### Point defects in crystals that contain germanium and their calculated change in volume per atom and distance to the site's neighbours

For 11 point defects in crystals that contain germanium, the change in volume per atom and distance to the site's neighbours given here were obtained from PBEsol calculations carried out with GPAW.

\begin{tabular}{lrrrr}
\hline
crystal & crystal structure & defect & change in volume (\%) & mean distance to neighbours (Å) \\
\hline
SiGe2 & P3m1 & 12.5\% Sb & 4.46 & 2.573 \\
Mg6SiGe2 & Immm & 25\% Sb & 2.89 & 2.909 \\
Ge & P6\_3/mmc & In-doped, cell of 32 atoms & 1.05 & 2.555 \\
Si3Ge5Sn2 & I-4m2 & Al-doped, cell of 30 atoms & 0.70 & 2.484 \\
SiGe6 & Cm & 8.33\% Ga & 0.43 & 2.446 \\
Sr3Ge2As4 & P2\_1/c & Se-doped, cell of 36 atoms & -0.10 & 2.605 \\
Ge7C & P3m1 & Si-doped, cell of 32 atoms & -0.54 & 1.910 \\
SiGeSn & P-3m1 & 25\% P & -0.59 & 2.423 \\
CeCu2SiGe & I4mm & 25\% Ni & -1.56 & 2.345 \\
Si4Ge9Sn3 & P3m1 & 25\% B & -5.06 & 2.297 \\
Si3Ge4Sn & Cm & 16.7\% B & -5.35 & 2.150 \\
\hline
\end{tabular}

In general, a larger change in volume per atom goes along with a larger distance to the site's neighbours in this set. This is not without exceptions. In-doped Ge, whose change in volume per atom of 1.05 % is larger than that of Se-doped Sr3Ge2As4 (-0.10 %), has a distance to the site's neighbours of 2.555 Å, which is smaller than the 2.605 Å of Se-doped Sr3Ge2As4.